Calculated values of band gap, electron affinity and ionisation energy for films with (110) faces

The band gap, electron affinity and ionisation energy of 17 films with (110) faces are listed in the table below. All values were calculated with PBE+D3(BJ) in GPAW. The calculations were carried out on structures that had already been relaxed with PBEsol.

| crystal | crystal structure | film | band gap (eV) | electron affinity (eV) | ionisation energy (eV) |
|---|---|---|---|---|---|
| SiCO4(110) | C222_1 | 13.3 Å | 2.869 | 5.27 | 8.142 |
| AlP(110) | zinc blende | 13.6 Å | 1.039 | 4.68 | 5.722 |
| GaP(110) | zinc blende | 9.6 Å | 1.010 | 4.28 | 5.293 |
| AlSb(110) | zinc blende | 8.7 Å | 0.736 | 3.96 | 4.696 |
| AlN(110) | rock salt | 5.7 Å | 0.808 | 3.79 | 4.599 |
| GaCuSe2(110) | I-42d | 4.0 Å | 1.935 | 3.61 | 5.546 |
| Zn3TeSe2(110) | – | 12 Å, Te at the surface | 1.442 | 3.59 | 5.035 |
| BeSe(110) | zinc blende | 10.9 Å | 2.332 | 3.59 | 5.925 |
| ZnS(110) | zinc blende | 5.7 Å | 2.428 | 3.58 | 6.011 |
| MgCdTe2(110) | I-42d | 9.1 Å | 2.034 | 3.55 | 5.585 |
| Mg2Si(110) | antifluorite | 4.5 Å | 0.521 | 3.22 | 3.739 |
| SiO2(110) | C222_1 | 4.3 Å | 5.512 | 2.81 | 8.321 |
| MgSiN2(110) | I-42d | 9.8 Å | 2.665 | 2.65 | 5.310 |
| NaI(110) | rock salt | 6.8 Å | 2.966 | 2.43 | 5.399 |
| CsKS(110) | half-Heusler | 5.5 Å | 1.734 | 1.30 | 3.036 |
| CsCl(110) | CsCl type | 11.5 Å | 4.461 | 0.96 | 5.417 |
| KF(110) | rock salt | 11.3 Å | 4.697 | 0.90 | 5.601 |

Crystals with a higher ionisation energy tend to have a larger band gap as well. The tendency does not hold for AlP(110) and MgSiN2(110). With an ionisation energy of 5.722 eV, AlP(110) exceeds MgSiN2(110) (5.310 eV), but its band gap, 1.039 eV, is smaller than that of MgSiN2(110), 2.665 eV. In the comparison of BeSe(110) with CsCl(110), a similar deviation is observed. The higher ionisation energy is found for BeSe(110), with 5.925 eV against 5.417 eV, while the band gap of BeSe(110), 2.332 eV, is smaller than the 4.461 eV calculated for CsCl(110).